### Results for the band gap, density and mean nearest-neighbour distance of crystals of space group R3m that contain chlorine

Calculations with PBEsol in VASP gave the band gap, density and mean nearest-neighbour distance for 10 crystals of space group R3m that contain chlorine, which are tabulated below. The mean atomic mass was not a result of the calculations but followed from the chemical formula.

\begin{tabular}{lrrrr}
\hline
crystal & band gap (eV) & density (g/cm³) & mean nearest-neighbour distance (Å) & mean atomic mass (u) \\
\hline
Cs3LuBr3Cl3 & 4.348 & 3.68 & 2.879 & 92.0 \\
CsYBr2Cl2 & 4.001 & 3.78 & 2.875 & 75.4 \\
RbYBr2Cl2 & 4.021 & 3.60 & 2.854 & 67.5 \\
KYBr2Cl2 & 3.998 & 3.35 & 2.840 & 59.8 \\
NaYBr2Cl2 & 3.777 & 3.49 & 2.812 & 57.1 \\
Rb2WI3Cl3 & 0.000 & 4.56 & 2.761 & 93.5 \\
BaZrPCl & 0.000 & 5.02 & 2.751 & 73.7 \\
BaHfPCl & 0.000 & 6.60 & 2.730 & 95.6 \\
BaTiPCl & 0.000 & 4.56 & 2.677 & 62.9 \\
NaScNCl & 3.397 & 3.09 & 2.378 & 29.4 \\
\hline
\end{tabular}

The data showed a general tendency for the mean nearest-neighbour distance to be larger where the band gap was larger. One deviation concerned NaScNCl and Rb2WI3Cl3. Although NaScNCl had the larger band gap, with 3.397 eV against 0.000 eV, its mean nearest-neighbour distance (2.378 Å) was smaller than that of Rb2WI3Cl3 (2.761 Å).

For the 3 crystals that contain phosphorus, the mean band gap came to 0.000 eV. For the remaining crystals it came to 3.363 eV. The band gap did not vary monotonically down the group in the series NaYBr2Cl2 3.777 eV, KYBr2Cl2 3.998 eV, RbYBr2Cl2 4.021 eV, CsYBr2Cl2 4.001 eV.